# Shear modulus, longitudinal speed of sound, formation energy and density of crystals that contain lead

This covers 20 crystals that contain lead. For each one the table gives shear modulus, longitudinal speed of sound, formation energy and density, calculated with MACE-MPA-0 in MACE.

```
crystal                    shear modulus (GPa)  longitudinal speed of sound (km/s)  formation energy (eV/atom)  density (g/cm³)
ThPbI2Br4 (Cc)                               6                                 1.9                      -1.473             4.91
SrCa2PbO (P4/mmm)                           37                                 4.4                      -1.567             5.17
MgPb3S4 (Pm-3m)                             25                                 3.7                      -0.642             6.31
SiSn3Pb2 (P3m1)                             11                                 2.8                       0.202             6.32
MgPbO3 (cubic perovskite)                   49                                 5.5                      -0.949             6.38
Sn4Pb2Se5S (Cm)                             19                                 3.3                      -0.473             6.48
In4SiPb (R3m)                                5                                 2.4                       0.177             6.79
BaZr2PbO6 (Cmcm)                            71                                 5.4                      -2.983             6.85
ZrTi2Pb3O9 (Cmm2)                           33                                 4.0                      -2.511             7.12
LaTiAlPbO6 (P4/nmm)                        101                                 6.6                      -2.918             7.22
Pb4SeS3 (Pm-3m)                             24                                 3.3                      -0.545             7.43
SrSn2PbO6 (Fm-3m)                           79                                 5.6                      -1.926             7.50
Pb2SeS (R-3m)                               23                                 3.2                      -0.558             7.60
CdPb3Se4 (C2/m)                             18                                 3.0                      -0.544             7.67
HgSnPb2Te4 (P2/m)                           11                                 2.6                      -0.289             7.82
HfAl2PbO6 (P4/mmm)                         102                                 6.0                      -2.625             8.44
Pb2SO (R-3m)                                 9                                 3.1                      -0.736             8.64
Ru4Si3Pb (R3)                               73                                 5.1                      -0.248             9.63
FeGePb (Pbcm)                               23                                 2.9                       0.201             9.90
CeNi4Pb (Cmmm)                              40                                 4.0                      -0.178             9.92
```

The shear modulus ranges from 5 GPa for In4SiPb to 102 GPa for HfAl2PbO6. If you sort by longitudinal speed of sound, the shear modulus mostly rises along with it. A higher longitudinal speed of sound tends to mean a higher shear modulus. MgPbO3 and Ru4Si3Pb go against this. MgPbO3 has the higher longitudinal speed of sound of the two (5.5 km/s against 5.1 km/s), but its shear modulus is lower: 49 GPa against 73 GPa. Another case is Pb2SO against FeGePb. With 3.1 km/s against 2.9 km/s, Pb2SO has the higher longitudinal speed of sound. Even so, its shear modulus is lower: 9 GPa for Pb2SO and 23 GPa for FeGePb. I split the table. The 8 crystals that contain oxygen average 60 GPa in shear modulus. The remaining ones average 23 GPa.